Crystals of four elements: formation energy, density and mean nearest-neighbour distance

Listed below are 12 crystals of four elements together with their formation energy, density and mean nearest-neighbour distance. These values were obtained from calculations with PBE performed in VASP 6.6.1.

<table>
<tr><th>crystal</th><th>structure</th><th>formation energy (eV/atom)</th><th>density (g/cm³)</th><th>mean nearest-neighbour distance (Å)</th></tr>
<tr><td>Al3Ga3As2P4</td><td>Pmm2</td><td>-0.478</td><td>3.6</td><td>2.4051</td></tr>
<tr><td>GaInTeS</td><td>Pm</td><td>-0.377</td><td>4.6</td><td>2.5494</td></tr>
<tr><td>Zn2SnAsP</td><td>P4mm</td><td>0.019</td><td>5.1</td><td>2.5946</td></tr>
<tr><td>Sr2YRuO6</td><td>R-3</td><td>-2.473</td><td>5.5</td><td>2.1127</td></tr>
<tr><td>Ga6BiSbAs4</td><td>Pmn2_1</td><td>-0.212</td><td>5.5</td><td>2.5484</td></tr>
<tr><td>CoNi2Si4Ge2</td><td>Imm2</td><td>-0.303</td><td>5.7</td><td>2.3537</td></tr>
<tr><td>Ba2HfTiSe6</td><td>Pmm2</td><td>-1.490</td><td>5.8</td><td>2.7319</td></tr>
<tr><td>Zr4AlGeC2</td><td>P-6m2</td><td>-0.790</td><td>6.0</td><td>2.4726</td></tr>
<tr><td>ZrHf2SiO8</td><td>Amm2</td><td>-3.092</td><td>7.5</td><td>1.9158</td></tr>
<tr><td>Nb2RuWO8</td><td>P-1</td><td>-1.876</td><td>7.9</td><td>2.0141</td></tr>
<tr><td>Ce4Cu2AgAu</td><td>Pmmm</td><td>-0.193</td><td>9.3</td><td>2.9648</td></tr>
<tr><td>Nb12AlAgPt2</td><td>P2/m</td><td>-0.228</td><td>9.7</td><td>2.6585</td></tr>
</table>

On the whole, the formation energy increased with the mean nearest-neighbour distance, so that crystals with a larger mean nearest-neighbour distance mostly had a higher formation energy. This did not hold for Ba2HfTiSe6 and Ga6BiSbAs4. The mean nearest-neighbour distance of Ba2HfTiSe6, 2.7319 Å, exceeded that of Ga6BiSbAs4, 2.5484 Å, but the formation energy of Ba2HfTiSe6 was lower, at -1.490 eV/atom against -0.212 eV/atom. Averaged over the 3 crystals that contain oxygen, the formation energy was -2.480 eV/atom, compared with -0.450 eV/atom for the remaining crystals. The formation energy ranged from -3.092 eV/atom for ZrHf2SiO8 to 0.019 eV/atom for Zn2SnAsP. Calculations with PBE generally overestimate volumes slightly, and the densities they give are correspondingly a little low.